# Worked example with manganese-doped crystals that contain oxygen and their density of states near the Fermi level and maximum atomic spin moment

For this exercise we took 8 manganese-doped crystals that contain oxygen and calculated their density of states near the Fermi level and maximum atomic spin moment with r2SCAN, using VASP 6.6.1. The results are in the table.

| crystal | crystal structure | defect | DOS within 0.4 eV of the Fermi level (states/eV per atom) | max. spin moment of an atom (μB) |
|---|---|---|---|---|
| Ti2O3 | R-3c | Mn-doped, cell of 40 atoms | 0.38 | 4.3 |
| IrO2 | P4_2/mnm | Mn-doped, cell of 24 atoms | 0.43 | 2.8 |
| BaFeO3 | P6_3/mmc | Mn-doped, cell of 30 atoms | 0.17 | 3.9 |
| V2AlO4 | Imma | Mn-doped, cell of 28 atoms | 0.26 | 4.4 |
| V2O3 | R-3c | Mn-doped, cell of 40 atoms | 0.45 | 4.3 |
| VCrO3 | R3c | Mn-doped, cell of 40 atoms | 0.25 | 4.1 |
| BaRu2O6 | P-31m | Mn-doped, cell of 27 atoms | 0.33 | 2.7 |
| Sr2TiNbO6 | P4/mmm | Mn-doped, cell of 40 atoms | 0.18 | 4.4 |

Of all the crystals, Mn-doped V2O3 had the highest density of states near the Fermi level (0.45 states/eV per atom), while Mn-doped BaFeO3 had the lowest (0.17 states/eV per atom). We looked for a trend between the density of states near the Fermi level and the maximum atomic spin moment and did not find one in this table.